This table covers 18 crystals of space group I-4m2. Their maximum zone-centre phonon frequency without LO shift, Poisson's ratio and elastic constant C44 were obtained from calculations with PET-OMAD-S in UPET.

```
crystal	max. phonon at Γ, no LO shift (cm⁻¹)	Poisson's ratio	C44 (GPa)
Hg5TeSe4	162.08	0.38	18
In2CuAsTe2	205.84	0.32	28
In5Sb2As3	207.84	0.30	30
SrCuAgGe2	219.45	0.27	43
Hg5Se2S3	254.80	0.38	21
KLiHgTe2	269.10	0.34	3
Mg2HgTe2Se	271.33	0.38	17
AlIn4Sb5	302.87	0.29	28
AlIn4As5	336.87	0.30	35
Al3Sb2As	342.91	0.27	39
Si4Ge5Sn	390.10	0.27	44
AlIn4P5	406.71	0.29	44
In2BSb2P	481.48	0.31	37
Ga2BP3	644.31	0.25	75
TiAlN	644.91	0.33	85
TiMoN	659.89	0.29	89
InB2P3	699.27	0.27	75
W2Si3C5	841.60	0.39	23
```

Crystals with a higher Poisson's ratio generally have a lower elastic constant C44. Take TiAlN and AlIn4Sb5. The Poisson's ratio of TiAlN is higher, 0.33 against 0.29, but its elastic constant C44, 85 GPa, is higher than that of AlIn4Sb5, 28 GPa. W2Si3C5 is a further exception when compared with KLiHgTe2. Its Poisson's ratio is higher, 0.39 versus 0.34, but its elastic constant C44 is higher, 23 GPa versus 3 GPa. In the series AlIn4P5 44 GPa, AlIn4As5 35 GPa, AlIn4Sb5 28 GPa, where one element moves down its group of the periodic table, the elastic constant C44 falls at each step. Such calculations leave open whether each of these crystals can be synthesized. Some of them have been described only theoretically.